Formation energy and density across crystals that contain arsenic

Below you'll find 11 crystals that contain arsenic with their formation energy and density. These are calculated values. The method was PBEsol, run in SIESTA. Mean atomic mass needs no calculation here. The formula alone gives it.

\begin{tabular}{lrrr}
\hline
crystal & formation energy (eV/atom) & mean atomic mass (u) & density (g/cm³) \\
\hline
Na6SbAsO8 (P23) & -1.5912 & 29 & 3.3 \\
AlGa4As2P3 (Cm) & -0.3942 & 55 & 4.2 \\
BeInAs (P6\_3/mmc) & 0.0608 & 66 & 5.5 \\
Mo6As5P (P-62m) & -0.3025 & 82 & 8.6 \\
ZnGeAs2 (I-42d) & -0.0659 & 72 & 5.2 \\
AlSb2AsP2 (P3m1) & 0.0778 & 68 & 4.0 \\
BaNi2BiAs (I4mm) & -0.4513 & 108 & 8.3 \\
Ga2AsP (R3m) & -0.3510 & 61 & 4.7 \\
Ga3B2As5 (R3m) & -0.0317 & 61 & 5.2 \\
NbAsS4 (I-4) & -0.3901 & 49 & 3.2 \\
Na2Mn2AsP (P4mm) & -0.4292 & 44 & 4.0 \\
\hline
\end{tabular}

Mo6As5P comes out with the highest density, 8.6 g/cm³. At the other end is NbAsS4, with 3.2 g/cm³. Crystals with a higher mean atomic mass mostly have a higher density as well. It is a tendency, not a strict rule.

Against this, AlSb2AsP2 has a higher mean atomic mass than Ga2AsP (68 u against 61 u). Its density, 4.0 g/cm³, is lower than that of Ga2AsP, 4.7 g/cm³. Why is AlSb2AsP2 less dense than Ga2AsP, although its atoms are heavier? The volume per atom explains it fully. For AlSb2AsP2 it is 28.1 Å³, and for Ga2AsP it is 21.7 Å³. Density is mean atomic mass over volume per atom, so the larger volume more than offsets the larger mass.